Crystals of three elements: band gaps

For 10 crystals of three elements, band gaps were calculated with PBEsol using FLEUR. The results are tabulated below. The underlying structures come from a prior relaxation with HSE06. The mean atomic mass is derived from the formula rather than computed. PBEsol usually gives band gaps smaller than those measured.

| crystal | structure | mean atomic mass (u) | band gap (eV) |
|---|---|---|---|
| TiSnO4 | I4_1md | 38 | 1.7 |
| MgCdSe2 | P-4m2 | 74 | 1.4 |
| HfSnO4 | Cmmm | 60 | 2.3 |
| Mg5CdO6 | P-6m2 | 27 | 1.7 |
| MgBe2P2 | P-3m1 | 21 | 0.6 |
| Li2GeTe3 | Imm2 | 78 | 0.0 |
| GaBN2 | P-4m2 | 27 | 3.0 |
| KTlO | C2/m | 86 | 1.1 |
| LaAuO2 | Pnnm | 92 | 2.2 |
| AlAgO2 | P6_3/mmc | 42 | 1.5 |

The band gap varies without clear regard to the mean atomic mass. The largest band gap is found for GaBN2 and the smallest band gap for Li2GeTe3, at 3.0 eV and 0.0 eV.